**Table of density and volume per atom for crystals of space group R3m that contain antimony**

Using UPET and PET-OMat-S, the density and volume per atom were calculated for 13 crystals of space group R3m that contain antimony, as listed in the table below. The mean atomic mass needs no calculation, since the formula alone fixes it.

| crystal | density (g/cm³) | mean atomic mass (u) | volume per atom (Å³) |
|---|---|---|---|
| GaIn6SbAs6 | 5.3 | 95.0 | 29.7 |
| AlGaSbP | 4.1 | 62.4 | 25.5 |
| Mn2NiCuSb2 | 7.3 | 79.3 | 18.1 |
| Al2Ga3Bi2Sb3 | 5.5 | 104.6 | 31.5 |
| Al3Ga4Sb7 | 4.8 | 86.6 | 30.1 |
| PdSnSb2 | 6.2 | 117.2 | 31.5 |
| InAu2BiSb2 | 9.8 | 160.2 | 27.2 |
| NaSc3HgSbAs3 | 4.5 | 78.3 | 29.1 |
| AlGa4Sb2As3 | 4.9 | 77.4 | 26.3 |
| CaSbCN | 3.2 | 47.0 | 24.1 |
| AlIn3Sb4 | 5.1 | 107.3 | 34.9 |
| Al4GaSb5 | 4.3 | 78.6 | 30.2 |
| Al2SbP | 3.4 | 51.7 | 25.3 |

- Crystals with a higher density mostly have a higher mean atomic mass as well.
- Mn2NiCuSb2 and AlIn3Sb4 go against this: Mn2NiCuSb2 has a density of 7.3 g/cm³ and AlIn3Sb4 one of 5.1 g/cm³, but the mean atomic mass is 79.3 u for Mn2NiCuSb2 and 107.3 u for AlIn3Sb4, so that of Mn2NiCuSb2 is lower.
- Compared with Mn2NiCuSb2, AlIn3Sb4 has heavier atoms, yet it is less dense. That is because each of its atoms has more space, 34.9 Å³ against 18.1 Å³. Density is mean atomic mass over volume per atom, and here the volume term wins.
- The density ranges from 3.2 g/cm³ for CaSbCN up to 9.8 g/cm³ for InAu2BiSb2.
- For the 3 crystals that contain indium, the mean density is 6.7 g/cm³, while the other crystals average 4.8 g/cm³.